Below are 9 point defects in crystals that contain oxygen. Their distance to the site's neighbours, maximum atomic spin moment, change in volume per atom and maximum gap near the Fermi level come from PBEsol calculations run in VASP.

| crystal | crystal structure | defect | mean distance to neighbours (Å) | max. spin moment of an atom (μB) | change in volume (%) | max. gap near the Fermi level (eV) |
|---|---|---|---|---|---|---|
| SiO2 | C2/c | B-doped, cell of 24 atoms | 1.46 | 0.2 | −3.386 | 5.4 |
| TiZnO3 | R3c | 12.5% Al | 1.93 | 0.2 | −0.849 | 2.8 |
| NaReO4 | I4_1/a | 6.25% N | 1.79 | 0.5 | −0.036 | 2.3 |
| Na2CO3 | C2/m | 12.5% B | 1.37 | 0.2 | 0.481 | 3.9 |
| Zr3SiO8 | P-43m | V-doped, cell of 48 atoms | 1.83 | 0.9 | 0.601 | 2.1 |
| CaMoO4 | I4_1/a | 6.25% N | 1.82 | 0.5 | 0.603 | 2.3 |
| ScGaO3 | C2/m | 5.56% N | 2.03 | 0.5 | 0.677 | 2.2 |
| Ta2O5 | C2/c | 5% N | 1.96 | 0.5 | 0.702 | 2.2 |
| HfTi3O8 | P2/m | 6.25% Cl | 2.37 | 0.4 | 5.293 | 1.8 |

As a tendency, the crystals with the larger maximum gaps near the Fermi level are those with the smaller changes in volume per atom, with some exceptions. Compare ScGaO3 with 5.56% N and V-doped Zr3SiO8: the maximum gap near the Fermi level is 2.2 eV for ScGaO3 with 5.56% N and 2.1 eV for V-doped Zr3SiO8, while the change in volume per atom is 0.677 % and 0.601 %. So here the larger maximum gap near the Fermi level goes with the larger change in volume per atom. The change in volume per atom ranges from −3.386 % for B-doped SiO2 up to 5.293 % for HfTi3O8 with 6.25% Cl.